**Table: bulk modulus and lattice parameter a of crystals with the cubic perovskite structure**

Below are the bulk modulus and lattice parameter a of 19 crystals with the cubic perovskite structure. All values come from PET-OMat-S calculations run in UPET 0.3.1.

```
crystal  bulk modulus (GPa)  a (Å)
CsPbI3                 15.1  6.395
CsPbBr3                18.4  6.006
CsPbCl3                21.9  5.734
CsCaCl3                23.9  5.468
CsHgCl3                27.2  5.400
KSnF3                  42.6  4.727
PrFeS3                 84.7  4.557
YCoS3                  90.0  4.475
BaZrO3                147.9  4.235
RbCuF3                 69.5  4.139
SrHfO3                162.1  4.138
SmAuO3                144.1  4.128
SmAgO3                151.9  4.054
NaTaO3                193.0  3.979
KVH3                   47.6  3.923
CaRuO3                162.6  3.915
CrPbO3                149.6  3.905
YTiO3                 179.2  3.895
KCuH3                  56.5  3.724
```

There is an inverse tendency: where the bulk modulus is higher, the lattice parameter a is usually smaller. The tendency does not hold for SrHfO3 and KCuH3. Although SrHfO3 has a higher bulk modulus (162.1 GPa against 56.5 GPa), its lattice parameter a is larger (4.138 Å against 3.724 Å). BaZrO3 and KVH3 also run against the tendency. The bulk modulus of BaZrO3 is higher, at 147.9 GPa compared with 47.6 GPa, but its lattice parameter a, 4.235 Å, is larger than that of KVH3 (3.923 Å).